For 6 crystals that contain fluorine, the band gaps were calculated with RPBE, using Elk, and are collected in the table. Structural relaxation had been carried out separately, with PBEsol, prior to these calculations. The mean atomic mass was obtained from the formula, not from the calculations.

```
crystal,band gap (eV),mean atomic mass (u)
Cs2BrF (Heusler),5.221,91
InF3 (P-3m1),3.411,43
CsBrF6 (R-3),4.111,41
YF3 (P-3m1),7.941,36
ScF3 (P-3m1),5.754,25
MgF2 (rutile),7.414,21
```

Crystals with a larger band gap mostly have a lower mean atomic mass. One exception is given by Cs2BrF and InF3, with values of band gap of 5.221 eV and 3.411 eV and values of mean atomic mass of 91 u and 43 u. Here the crystal with the larger band gap, Cs2BrF, has the higher mean atomic mass. YF3 shows the largest band gap of the table and InF3 the smallest.

Calculations with RPBE usually give band gaps smaller than measured ones.